We used VASP 6.6.1 with r2SCAN to calculate the Fermi velocity and density of states near the Fermi level of 12 crystals of space group R3m. The table shows what came out. The structures we used were relaxed beforehand with a different method, PBEsol. The mean atomic mass column is simply worked out from each formula.

```
crystal	mean atomic mass (u)	mean Fermi velocity (×10⁵ m/s)	DOS within 0.2 eV of the Fermi level (states/eV per atom)
TaGe2B	84.25	8.026	0.275
GeSnPb2	151.44	6.631	0.175
B2SbN	39.35	4.710	0.184
ZrHfGeN	89.09	6.431	0.382
TaNbCN	74.97	8.258	0.268
CrCdS2	57.13	2.946	0.490
Cu2AgPt	107.51	9.302	0.322
InCuSO	56.61	3.195	0.205
ZnRuP2	57.10	3.965	0.674
NbSiC2	36.25	3.524	0.430
MnNi2Pd	69.69	3.227	0.909
AuSbTe2	143.48	9.156	0.526
```

Of all the crystals in the table, Cu2AgPt has the highest Fermi velocity (9.302 ×10⁵ m/s) and CrCdS2 the lowest (2.946 ×10⁵ m/s). Crystals with a higher Fermi velocity mostly also have a higher mean atomic mass. This does not hold for B2SbN and CrCdS2, though: the Fermi velocity of B2SbN is higher (4.710 ×10⁵ m/s compared with 2.946 ×10⁵ m/s), yet its mean atomic mass is lower than that of CrCdS2 (39.35 u compared with 57.13 u). TaNbCN and GeSnPb2 also break the pattern: TaNbCN has the higher Fermi velocity (8.258 ×10⁵ m/s against 6.631 ×10⁵ m/s), yet its mean atomic mass of 74.97 u is lower than the 151.44 u of GeSnPb2.